### Gap between filled and empty levels and substitution energy of point defects in crystals that contain oxygen

This table reports calculated gap between filled and empty levels and substitution energy for 9 point defects in crystals that contain oxygen. The calculations were made with r2SCAN+rVV10 in VASP.

| crystal | crystal structure | defect | gap between filled and empty levels (eV) | substitution energy (eV) |
|---|---|---|---|---|
| SrBi2O4 | C2/m | Se-doped, cell of 28 atoms | 2.73 | 2.289 |
| CdH2O2 | P-3m1 | Ca-doped, cell of 45 atoms | 2.38 | -4.358 |
| MoO3 | P2_1/m | N-doped, cell of 32 atoms | 1.48 | 4.474 |
| CuSiO3 | Pmma | Ag-doped, cell of 40 atoms | 1.12 | 1.919 |
| PbO | Pbcm | Ag-doped, cell of 32 atoms | 0.50 | 3.227 |
| HgO | P3_221 | Se-doped, cell of 24 atoms | 0.47 | 1.030 |
| PdN2O6 | P2_1/c | Ge-doped, cell of 36 atoms | 0.47 | -1.389 |
| MgGeSn4O6 | Pmm2 | F-doped, cell of 24 atoms | 0.00 | -0.558 |
| Mg2ZnSn5O8 | Pmm2 | Sb-doped, cell of 32 atoms | 0.00 | 3.749 |

Sorting the crystals by substitution energy does not bring their gaps between filled and empty levels into any recognizable pattern. Of the crystals in the table, N-doped MoO3 has the highest substitution energy (4.474 eV) and Ca-doped CdH2O2 the lowest (-4.358 eV). I treat the defects as neutral and give their energies for exchange of atoms with the pure elements.